## Crystals of three elements: phonon-limited resistivity at 300 K and c-axis product of resistivity and mean free path

Here we compare 9 crystals of three elements. For each one the table gives the phonon-limited resistivity at 300 K and c-axis product of resistivity and mean free path. The values come from r2SCAN calculations in the unnamed code.

```
crystal,resistivity from phonons at 300 K (μΩ cm),c-axis product of resistivity and mean free path (×10⁻¹⁶ Ω m²)
Ta2NbMo3 (P4/mmm),5.0,7.926
In4CuAu (P4/mmm),7.0,11.275
InAgAu2 (I-4m2),9.4,12.608
VMoC (P3m1),12.6,8.010
Ta2NbN3 (P-62m),12.8,37.244
Ti2AlC (R-3m),14.5,63.211
AlCuIr (P3m1),17.0,12.976
Hf2TiC3 (I4/mmm),21.2,26.862
TiAl2Ag (P-6m2),23.8,40.644
```

As a rule, a higher phonon-limited resistivity at 300 K comes with a larger c-axis product of resistivity and mean free path. The rule is a tendency, not a law. An exception is AlCuIr against Ta2NbN3. Its phonon-limited resistivity at 300 K is higher (17.0 μΩ cm against 12.8 μΩ cm), yet its c-axis product of resistivity and mean free path is smaller (12.976 ×10⁻¹⁶ Ω m² against 37.244 ×10⁻¹⁶ Ω m²). Ti2AlC has the largest c-axis product of resistivity and mean free path in the table, at 63.211 ×10⁻¹⁶ Ω m². Ta2NbMo3 has the smallest, at 7.926 ×10⁻¹⁶ Ω m².